Below are longitudinal speed of sound, Debye temperature, elastic constant C12 and formation energy of 10 crystals that contain magnesium. The values come from PBEsol calculations run in the unnamed code.

| crystal | structure | longitudinal speed of sound (km/s) | elastic Debye temperature (K) | C12 (GPa) | formation energy (eV/atom) |
|---|---|---|---|---|---|
| Mg5Te4S | I-4m2 | 3.94 | 197 | 26 | −0.9205 |
| Mg2TeSe | P-6m2 | 4.46 | 280 | 42 | −1.0129 |
| Y3Mg2Al | P-3m1 | 4.95 | 322 | 30 | −0.2273 |
| MgMoO4 | I4_1/a | 5.07 | 267 | 71 | −2.2778 |
| MgPbO3 | R3c | 5.33 | 429 | 99 | −1.6646 |
| MgCdO2 | P3m1 | 5.39 | 334 | 83 | −1.7958 |
| MgZr2IN3 | P4/mmm | 5.67 | 418 | 124 | −1.3459 |
| MgHfN2 | P3m1 | 5.86 | 422 | 124 | −1.4351 |
| MgZnSiGeP4 | I-4 | 6.41 | 428 | 58 | −0.2947 |
| Mg3CdSiSnO8 | R3m | 6.94 | 534 | 115 | −2.2515 |

Longitudinal speed of sound is highest for Mg3CdSiSnO8, at 6.94 km/s, and lowest for Mg5Te4S, at 3.94 km/s. As a rule, the longitudinal speed of sound is higher in crystals whose Debye temperature is higher. The tendency does not hold for MgPbO3 and MgZr2IN3. Despite a higher Debye temperature (429 K against 418 K), MgPbO3 has a lower longitudinal speed of sound, 5.33 km/s against 5.67 km/s.